Worked example: volume per atom, formation energy and net spin moment per atom of crystals of space group P4/mbm

Consider the following 10 crystals of space group P4/mbm. Their volume per atom, formation energy and net spin moment per atom were calculated using VASP at the PBE+U level, and the results are given in the table. The mean atomic mass is simply worked out from the formula, and so stands apart from the calculated values.

| crystal | volume per atom (Å³) | formation energy (eV/atom) | mean atomic mass (u) | net moment per atom (μB) |
|---|---|---|---|---|
| GdIn2Cu9 | 15.13 | -0.129 | 79.90 | 0.0 |
| Eu2Zn2In | 27.64 | -0.287 | 109.90 | 2.9 |
| Eu2Ga10RuOs2 | 17.86 | -0.288 | 98.85 | 0.9 |
| Cs3MnF7 | 21.10 | -2.921 | 53.33 | 0.3 |
| Li2Eu2Hg | 29.59 | -0.138 | 103.68 | 0.0 |
| Cs2RbFeF5 | 23.84 | -2.761 | 55.79 | 0.4 |
| RbK2CrF7 | 17.14 | -2.966 | 31.70 | 0.2 |
| Gd2HfRh5B2 | 15.39 | -0.767 | 102.92 | 1.4 |
| Gd2CdNi2 | 20.63 | -0.381 | 108.86 | 2.9 |
| Gd2Au2Pb | 25.25 | -0.751 | 183.13 | 2.9 |

Splitting the table, the mean net spin moment per atom is 0.3 μB for the 3 crystals that contain fluorine and 1.6 μB for the remaining ones. Crystals with a larger net spin moment per atom tend, on the whole, to have a higher mean atomic mass as well. Compare Cs2RbFeF5 with Li2Eu2Hg. The net spin moment per atom of Cs2RbFeF5 is larger (0.4 μB against 0.0 μB), while its mean atomic mass is lower (55.79 u against 103.68 u). A further case runs against the trend. For Cs3MnF7 the net spin moment per atom is 0.3 μB and for GdIn2Cu9 it is 0.0 μB, so Cs3MnF7 has the larger net spin moment per atom. Even so, the mean atomic mass of Cs3MnF7, 53.33 u, is lower than the 79.90 u of GdIn2Cu9.